Here we summarize PBEsol calculations in GPAW of the basal-plane lattice thermal conductivity at 300 K, formation energy and volume per atom for 8 crystals of space group I-4. The column with the mean atomic mass needs no calculation, since it follows from the formula.

\begin{tabular}{lrrrr}
\hline
crystal & basal-plane lattice thermal conductivity at 300 K (W/(m K)) & mean atomic mass (u) & formation energy (eV/atom) & volume per atom (Å³) \\
\hline
BPO4 & 51.6 & 17.6 & -2.3489 & 10.7 \\
BNO4 & 73.3 & 14.8 & -0.8591 & 8.0 \\
LiBePS4 & 6.2 & 25.0 & -0.7521 & 18.8 \\
Ga2CdS4 & 7.1 & 54.3 & -0.7038 & 22.4 \\
LiZnPS4 & 3.5 & 33.1 & -0.6831 & 20.9 \\
Ga2HgS4 & 3.2 & 66.9 & -0.5867 & 22.5 \\
AlPS4 & 5.4 & 31.0 & -0.5835 & 22.0 \\
ZnAgPS4 & 2.2 & 47.5 & -0.3890 & 21.4 \\
\hline
\end{tabular}

Crystals with a higher basal-plane lattice thermal conductivity at 300 K mostly have a lower formation energy, though the trend is not strict. The trend does not hold for BNO4 and BPO4. With 73.3 W/(m K) against 51.6 W/(m K), BNO4 has the higher basal-plane lattice thermal conductivity at 300 K, and still its formation energy, at −0.8591 eV/atom, is higher than that of BPO4, at −2.3489 eV/atom. In this table, BNO4 has the highest basal-plane lattice thermal conductivity at 300 K, at 73.3 W/(m K), and ZnAgPS4 the lowest, at 2.2 W/(m K).